**Table of formation energy, lattice parameter a and density of states near the Fermi level for crystals of space group P3m1**

This table gives the formation energy, lattice parameter a and density of states near the Fermi level of 7 crystals of space group P3m1, as obtained from RPBE calculations carried out in GPAW. Unlike the other columns, the mean atomic mass does not come from the calculations but simply from the formula.

```
crystal	formation energy (eV/atom)	a (Å)	mean atomic mass (u)	DOS within 0.2 eV of the Fermi level (states/eV per atom)
Cd2TeO	-0.48	4.148	92	0.242
Mn2TeO	-0.48	3.664	63	0.592
InAuPd3Sn	-0.41	4.659	125	0.424
AuPd3SnBi	-0.26	4.715	141	0.511
TaSiC2	-0.01	3.255	58	0.283
Ga2BSbP2	0.12	3.883	56	0.109
Si5Pb	0.23	4.056	58	0.122
```

Looking down the table, one sees that the mean atomic mass mostly follows the density of states near the Fermi level: crystals with a higher density of states near the Fermi level usually have a higher mean atomic mass. The trend does not hold for Mn2TeO and InAuPd3Sn. Although Mn2TeO has the higher density of states near the Fermi level of the two (0.592 states/eV per atom against 0.424 states/eV per atom), its mean atomic mass is lower than that of InAuPd3Sn (63 u against 125 u). The density of states near the Fermi level ranges from 0.109 states/eV per atom for Ga2BSbP2 to 0.592 states/eV per atom for Mn2TeO.